For 10 point defects in crystals that contain gallium, maximum gap near the Fermi level and distance to the site's neighbours were calculated with r2SCAN+rVV10 using the unnamed plane-wave code. The results are given below.

| crystal | crystal structure | defect | max. gap near the Fermi level (eV) | mean distance to neighbours (Å) |
|---|---|---|---|---|
| GaAs | zinc blende | Zn-doped, cell of 32 atoms | 1.05 | 2.42 |
| Ga2SnI6 | R3 | In-doped, cell of 36 atoms | 1.42 | 3.18 |
| Ga6P5N | Cm | Zn-doped, cell of 36 atoms | 0.42 | 2.14 |
| GaSb | zinc blende | Li-doped, cell of 32 atoms | 0.62 | 2.60 |
| Ga3Se2S | P3m1 | P-doped, cell of 36 atoms | 0.86 | 2.33 |
| GaIn3Se3S | – | 16.7% Pb, sheet | 0.96 | 2.83 |
| Al2GaInTeSe3 | – | Sn-doped, sheet, cell of 32 atoms | 1.46 | 2.71 |
| Ga2O3 | Ia-3 | F-doped, cell of 40 atoms | 2.95 | 2.16 |
| GaN | zinc blende | Si-doped, cell of 54 atoms | 2.17 | 1.79 |
| GaTlSeS | P-6m2 | Pb-doped, cell of 32 atoms | 0.28 | 2.95 |

Sorting the entries by distance to the site's neighbours does not produce any recognizable order in maximum gap near the Fermi level. The largest distance to the site's neighbours in the table belongs to In-doped Ga2SnI6 (3.18 Å), the smallest to Si-doped GaN (1.79 Å).